The table lists mean nearest-neighbour distance and surface energy for 13 films with (10-10) faces, all calculated with MACE-MPA-0+D3(BJ) in MACE 0.3.16.

\begin{tabular}{lrrrr}
\hline
crystal & crystal structure & film & mean nearest-neighbour distance (Å) & surface energy (J/m²) \\
\hline
AlN(10-10) & wurtzite & 10.8 Å & 1.848 & 2.48 \\
ScAl2Ga3N6(10-10) & P31m & 4.8 Å & 1.862 & 2.23 \\
AlInCu2O4(10-10) & P-3m1 & 8.0 Å & 1.894 & 0.85 \\
InCuO2(10-10) & R-3m & 4.8 Å & 1.905 & 1.50 \\
MgZnO2(10-10) & R-3m & 5.3 Å & 1.928 & 2.05 \\
ZnO(10-10) & wurtzite & 8.4 Å & 1.929 & 1.19 \\
AlIn5N6(10-10) & P31m & 10.4 Å & 2.038 & 1.67 \\
ScInO3(10-10) & P6\_3/mmc & 12.0 Å & 2.075 & 1.38 \\
Zn2CdSe3(10-10) & P6\_3mc & 3.5 Å & 2.435 & 0.38 \\
Al3In3Sb2AsP3(10-10) & P31m & 6.3 Å & 2.464 & 0.54 \\
Si3Ge6SnPb2(10-10) & P31m & 6.2 Å & 2.467 & 0.64 \\
MgZnCdTe3(10-10) & P6\_3mc & 11.6 Å & 2.712 & 0.34 \\
BaNaP(10-10) & P-62m & 6.8 Å & 2.971 & 0.81 \\
\hline
\end{tabular}

Crystals with a larger mean nearest-neighbour distance tend to have a lower surface energy, though not in every case. Not every pair follows the tendency. The mean nearest-neighbour distance of AlIn5N6(10-10) is larger than that of AlInCu2O4(10-10) (2.038 Å versus 1.894 Å), while its surface energy of 1.67 J/m² is higher than the 0.85 J/m² of AlInCu2O4(10-10).

A further pair goes against the trend as well. Compared with Zn2CdSe3(10-10), BaNaP(10-10) has the larger mean nearest-neighbour distance, 2.971 Å against 2.435 Å, but its surface energy, at 0.81 J/m², is higher than the 0.38 J/m² of Zn2CdSe3(10-10). The largest mean nearest-neighbour distance in the table belongs to BaNaP(10-10) (2.971 Å), the smallest mean nearest-neighbour distance to AlN(10-10) (1.848 Å). The mean nearest-neighbour distance of AlInCu2O4(10-10) is 1.894 Å, close to the 1.928 Å of MgZnO2(10-10), yet the surface energy is 0.85 J/m² for one and 2.05 J/m² for the other.